### Computed substitution energy, distance to the site's neighbours and maximum gap near the Fermi level: point defects in crystals that contain tin

In this example we computed the substitution energy, distance to the site's neighbours and maximum gap near the Fermi level of 9 point defects in crystals that contain tin. Every calculation used PBEsol and was run in VASP 6.6.1.

```
crystal    crystal structure                             defect  substitution energy (eV)  mean distance to neighbours (Å)  max. gap near the Fermi level (eV)
Mg2SiSnN4                 C2         Ge-doped, cell of 32 atoms                       2.3                           1.8727                               2.063
ZnSnO3                   R-3         Cu-doped, cell of 40 atoms                       2.5                           2.1327                               0.570
MgSnP2S6                   –  Si-doped, sheet, cell of 30 atoms                      -0.6                           2.1461                               1.577
Si4SnC5                 P3m1         Sc-doped, cell of 40 atoms                      -1.2                           2.1154                               1.131
HfSn3O8                 Pmmm         Pd-doped, cell of 24 atoms                       4.3                           2.0116                               0.792
Ga4SnO8                 C2/m         Al-doped, cell of 26 atoms                      -2.7                           1.7839                               2.291
Sn4Se3S5                 R3m         Bi-doped, cell of 24 atoms                       1.0                           2.7863                               0.231
TiCd2SnO6                 R3         In-doped, cell of 40 atoms                      -0.1                           2.2235                               1.984
ZnSnP2                 I-42d         Sb-doped, cell of 32 atoms                       1.3                           2.6026                               0.317
```

- The distance to the site's neighbours and the maximum gap near the Fermi level tended to move in opposite directions. Crystals whose distance to the site's neighbours was larger mostly had a maximum gap near the Fermi level that was smaller.
- The trend breaks for In-doped TiCd2SnO6 and Pd-doped HfSn3O8. Although the distance to the site's neighbours of In-doped TiCd2SnO6 is larger (2.2235 Å, compared with 2.0116 Å for Pd-doped HfSn3O8), the maximum gap near the Fermi level of In-doped TiCd2SnO6 is larger (1.984 eV, compared with 0.792 eV).
- With a distance to the site's neighbours of 2.1327 Å, Cu-doped ZnSnO3 was almost level with Si-doped MgSnP2S6 at 2.1461 Å. The maximum gap near the Fermi level, however, was 0.570 eV for Cu-doped ZnSnO3 and 1.577 eV for Si-doped MgSnP2S6.
- Looking down the maximum gap near the Fermi level column, we found the largest value for Al-doped Ga4SnO8 (2.291 eV) and the smallest for Bi-doped Sn4Se3S5 (0.231 eV).

Each defect was neutral, and each defect energy was taken relative to the pure elements with which atoms were exchanged.